Point defects in crystals that contain niobium, calculated change in volume per atom, distance to the site's neighbours and density of states near the Fermi level

VASP 6.6.1 calculations with PBE provided the change in volume per atom, distance to the site's neighbours and density of states near the Fermi level of the 7 point defects in crystals that contain niobium in the table.

| crystal | crystal structure | defect | change in volume (%) | mean distance to neighbours (Å) | DOS within 0.4 eV of the Fermi level (states/eV per atom) |
|---|---|---|---|---|---|
| TaNb3V2N6 | P3m1 | 16.7% W | -0.474 | 2.18 | 0.22 |
| TaNbN2 | P-6m2 | W-doped, cell of 32 atoms | -0.426 | 2.21 | 0.09 |
| TiNbC2 | R-3m | N-doped, cell of 28 atoms | -0.331 | 2.22 | 0.33 |
| Ta4NbC5 | I4/mmm | 10% N | -0.348 | 2.26 | 0.33 |
| TaNbAsP | Pmm2 | 12.5% Ti | -0.107 | 2.55 | 0.27 |
| NbRuB | P-62m | 16.7% S | 2.765 | 2.56 | 0.56 |
| NbAlMoC | P-6m2 | 12.5% Cd | 1.281 | 3.01 | 0.49 |

The change in volume per atom is largest for NbRuB with 16.7% S, at 2.765 %, and smallest for TaNb3V2N6 with 16.7% W, at -0.474 %. A larger distance to the site's neighbours tends to accompany a larger change in volume per atom, though not in every case. Ta4NbC5 with 10% N departs from this tendency: its distance to the site's neighbours is larger than that of N-doped TiNbC2 (2.26 Å against 2.22 Å), yet its change in volume per atom is smaller (-0.348 % against -0.331 %).